Results for crystals of space group I4/mmm that contain tin: density and bulk modulus

Calculations with PBEsol in the unnamed code were carried out for 13 crystals of space group I4/mmm that contain tin. The table gives the resulting density and bulk modulus. Unlike the other columns, the mean atomic mass is derived from the formula alone and was not calculated.

```json
[
  {"crystal": "CoAuSn", "mean atomic mass (u)": 124.9, "density (g/cm³)": 12.395, "bulk modulus (GPa)": 138.0},
  {"crystal": "Sc2FeGe2Sn4", "mean atomic mass (u)": 85.1, "density (g/cm³)": 6.800, "bulk modulus (GPa)": 82.2},
  {"crystal": "AgAuSn", "mean atomic mass (u)": 141.2, "density (g/cm³)": 11.889, "bulk modulus (GPa)": 99.3},
  {"crystal": "CuPdSn", "mean atomic mass (u)": 96.2, "density (g/cm³)": 9.793, "bulk modulus (GPa)": 133.3},
  {"crystal": "LaScSn", "mean atomic mass (u)": 100.9, "density (g/cm³)": 5.896, "bulk modulus (GPa)": 59.3},
  {"crystal": "Sn5Te4Se", "mean atomic mass (u)": 118.3, "density (g/cm³)": 6.514, "bulk modulus (GPa)": 48.3},
  {"crystal": "NiAuSn", "mean atomic mass (u)": 124.8, "density (g/cm³)": 12.216, "bulk modulus (GPa)": 129.8},
  {"crystal": "Au8Sn", "mean atomic mass (u)": 188.3, "density (g/cm³)": 17.760, "bulk modulus (GPa)": 152.8},
  {"crystal": "CuAgSn", "mean atomic mass (u)": 96.7, "density (g/cm³)": 9.194, "bulk modulus (GPa)": 99.7},
  {"crystal": "MoSn2", "mean atomic mass (u)": 111.1, "density (g/cm³)": 9.658, "bulk modulus (GPa)": 137.9},
  {"crystal": "Nb4Sn3", "mean atomic mass (u)": 104.0, "density (g/cm³)": 9.008, "bulk modulus (GPa)": 148.6},
  {"crystal": "Cu2Sn", "mean atomic mass (u)": 81.9, "density (g/cm³)": 8.944, "bulk modulus (GPa)": 111.8},
  {"crystal": "SnPb4Se5", "mean atomic mass (u)": 134.2, "density (g/cm³)": 7.973, "bulk modulus (GPa)": 53.6}
]
```

- Of the crystals in the table, Au8Sn has the highest density at 17.760 g/cm³, and LaScSn the lowest at 5.896 g/cm³.
- In general, the density is higher where the bulk modulus is higher, with some exceptions.
- The tendency does not hold for Nb4Sn3 and AgAuSn: with 148.6 GPa the bulk modulus of Nb4Sn3 is higher than the 99.3 GPa of AgAuSn, while the density of Nb4Sn3, 9.008 g/cm³, is lower than that of AgAuSn, 11.889 g/cm³.